Here you find calculated net spin moment per atom and formation energy for 9 crystals that contain lead. The method is PBEsol, and the program is the unnamed code.

| crystal | structure | net moment per atom (μB) | formation energy (eV/atom) |
|---|---|---|---|
| Fe2Pb | P6_3/mmc | 1.53 | 0.5736 |
| Fe2CoPb | F-43m | 1.40 | 0.3719 |
| Mn2GaCo4Pb | R-3m | 1.15 | 0.0286 |
| Sr2Mn2ZnPb3 | I4mm | 0.82 | 0.0798 |
| La2MnCoPb2 | P-4m2 | 0.75 | -0.1660 |
| V3PbO8 | Cmmm | 0.18 | -2.0109 |
| K4MoPbCl12 | R-3m | 0.10 | -1.3951 |
| BaMn2Pb2 | I4/mmm | 0.00 | 0.0729 |
| CrHgPb2S4 | P4/mmm | 0.00 | -0.2802 |

Crystals with a higher formation energy tend to have a larger net spin moment per atom as well. The trend is not strict. For BaMn2Pb2 the formation energy is 0.0729 eV/atom, for V3PbO8 it is -2.0109 eV/atom. So BaMn2Pb2 has the higher formation energy. But the net spin moment per atom of BaMn2Pb2 (0.00 μB) is smaller than that of V3PbO8 (0.18 μB). The formation energy is highest for Fe2Pb (0.5736 eV/atom) and lowest for V3PbO8 (-2.0109 eV/atom).